**Calculated elastic constant C13, longitudinal speed of sound and transverse speed of sound for crystals of three elements**

Here are 20 crystals of three elements. For each one we give the elastic constant C13, longitudinal speed of sound and transverse speed of sound, calculated with PET-MAD-S 1.6 in UPET.

\begin{tabular}{lrrrr}
\hline
crystal & structure & C13 (GPa) & longitudinal speed of sound (km/s) & transverse speed of sound (km/s) \\
\hline
Rb5CuSe3 & P-62m & 2 & 2.505 & 1.355 \\
KAsTe2 & P4/mbm & 7 & 2.495 & 1.369 \\
Li3AuI4 & I4/mmm & 17 & 2.782 & 1.493 \\
BaCa2Sb2 & P-3m1 & 20 & 3.783 & 2.205 \\
GeSn6Pb9 & R3m & 23 & 2.762 & 1.399 \\
AlInAs2 & P3m1 & 31 & 4.697 & 2.583 \\
NaGaS2 & I-42d & 32 & 4.197 & 1.920 \\
Al2SbAs & P4/mmm & 36 & 4.920 & 2.629 \\
MgGeN2 & R3m & 47 & 7.527 & 4.347 \\
MgCu2Se2 & P-4m2 & 51 & 4.359 & 2.235 \\
CaPbF4 & P4/mmm & 53 & 4.497 & 2.281 \\
CuAuSn2 & R3 & 53 & 3.404 & 1.558 \\
TiNb5N6 & R32 & 65 & 7.886 & 4.905 \\
ZrHfH4 & R-3m & 69 & 4.054 & 1.732 \\
GaBP2 & P-4m2 & 72 & 7.799 & 4.738 \\
HfNbN2 & P-6m2 & 84 & 6.531 & 4.014 \\
LaAg3B2 & P6/mmm & 91 & 4.440 & 2.213 \\
InAlN2 & R-3m & 92 & 7.695 & 4.428 \\
HfNbSi & P3m1 & 111 & 4.663 & 2.295 \\
Ta2SiC & R-3m & 169 & 5.094 & 2.591 \\
\hline
\end{tabular}

Crystals with a higher longitudinal speed of sound tend to have a higher elastic constant C13 as well. Take MgGeN2 and LaAg3B2. The longitudinal speed of sound of MgGeN2 is higher, 7.527 km/s against 4.440 km/s. But its elastic constant C13 is lower, 47 GPa against 91 GPa. The 3 crystals that contain hafnium have a mean elastic constant C13 of 88 GPa. For the others the mean is 51 GPa. Of all crystals here, Ta2SiC has the highest elastic constant C13: 169 GPa. Rb5CuSe3 has the lowest elastic constant C13: 2 GPa. Compare AlInAs2 with HfNbSi. The longitudinal speed of sound is almost equal (4.697 km/s and 4.663 km/s). The elastic constant C13 is not: 31 GPa for AlInAs2, 111 GPa for HfNbSi.